Tabulated density and volume per atom for crystals of space group I4/mmm

In the table that follows, 9 crystals of space group I4/mmm are listed together with their density and volume per atom, as calculated with RPBE+D4 in VASP 6.6.1. Unlike the other quantities, the mean atomic mass follows from the formula and is not a calculated result.

```
crystal	density (g/cm³)	mean atomic mass (u)	volume per atom (Å³)
TiAl3	3.48	32.20	15.4
I	6.00	126.90	35.1
MoSi2	6.50	50.71	13.0
Ga	6.81	69.72	17.0
In	7.27	114.82	26.2
Sn	7.49	118.71	26.3
Sb	7.87	121.76	25.7
Cu	9.32	63.55	11.3
WSi2	10.13	80.00	13.1
```

At one end of the range lies I, with a volume per atom of 35.1 Å³, and at the other end lies Cu, with a volume per atom of 11.3 Å³. As a rule, though not without exceptions, the crystals with the higher mean atomic masses are also those with the larger volumes per atom. Comparison of Cu with TiAl3 shows a departure from this pattern. The mean atomic mass of Cu is higher (63.55 u compared with 32.20 u), whereas its volume per atom is smaller (11.3 Å³ compared with 15.4 Å³).